We calculated shear modulus and effective hole mass for 12 crystals that contain silver with PBEsol in VASP 6.6.1, and the results are collected in the table below.

```
crystal	shear modulus (GPa)	hole mass (mₑ)
AgNO3 (R-3c)	9.9	2.27
AlAgCl4 (P-42c)	2.6	1.60
K4AgAuSbAs (Cm)	10.0	1.38
RbAg3Cl4 (Pm-3m)	10.4	0.82
Cs2YAgCl6 (P4/mmm)	10.5	0.54
CuAg3Br4 (P-43m)	5.4	0.45
Na6AgAuO2 (Fm-3m)	20.4	0.42
Cs2AgSbCl6 (Fm-3m)	10.7	0.37
Mg2InAgSe4 (I-42m)	14.2	0.32
Cs2AgAsBr6 (Fm-3m)	12.2	0.32
K2Ag2TeSe (P4mm)	13.4	0.28
AlAgTe2 (P-4m2)	16.3	0.20
```

In most cases a higher shear modulus goes along with a smaller effective hole mass. Na6AgAuO2 and K2Ag2TeSe are a case where it does not hold. Na6AgAuO2 has 20.4 GPa for shear modulus and K2Ag2TeSe has 13.4 GPa, yet the effective hole mass of Na6AgAuO2 is larger, at 0.42 mₑ against 0.28 mₑ.

The effective hole mass is largest for AgNO3, at 2.27 mₑ, and smallest for AlAgTe2, at 0.20 mₑ. For AgNO3 and K4AgAuSbAs the shear modulus is almost equal (9.9 GPa vs. 10.0 GPa), whereas the effective hole mass is clearly different (2.27 mₑ vs. 1.38 mₑ).